# Table of substitution energy, change in volume per atom and maximum gap near the Fermi level for point defects in crystals that contain germanium

For this report I calculated the substitution energy, change in volume per atom and maximum gap near the Fermi level of 6 point defects in crystals that contain germanium with LDA, using CP2K, and the results are collected in the table.

```
crystal   crystal structure                      defect  substitution energy (eV)  change in volume (%)  max. gap near the Fermi level (eV)
SiGe                  I-4m2  Ga-doped, cell of 30 atoms                      0.43                   0.5                               0.379
Si3Ge                  P2/m  Al-doped, cell of 32 atoms                      0.76                   0.8                               0.284
GeO2               P4_2/mnm  Se-doped, cell of 48 atoms                      4.81                   1.7                               1.945
Si3Ge7                  R3m  Sb-doped, cell of 30 atoms                      1.01                   1.9                               0.457
MgGeP2                I-42d  Bi-doped, cell of 32 atoms                      1.86                   2.9                               0.624
Si3Ge3N8                P-6  Sb-doped, cell of 28 atoms                      6.99                   4.2                               1.468
```

In general I found that a larger change in volume per atom goes together with a higher substitution energy, but not in every case. An example that breaks the pattern is Sb-doped Si3Ge7 compared with Se-doped GeO2. Its change in volume per atom (1.9 %) is larger than that of Se-doped GeO2 (1.7 %), and still its substitution energy (1.01 eV) is lower than the 4.81 eV of Se-doped GeO2. At the top of the range for change in volume per atom is Sb-doped Si3Ge3N8 with 4.2 %, and at the bottom is Ga-doped SiGe with 0.5 %. I treated the defects as neutral, and the defect energies are given for exchange of atoms with the pure elements.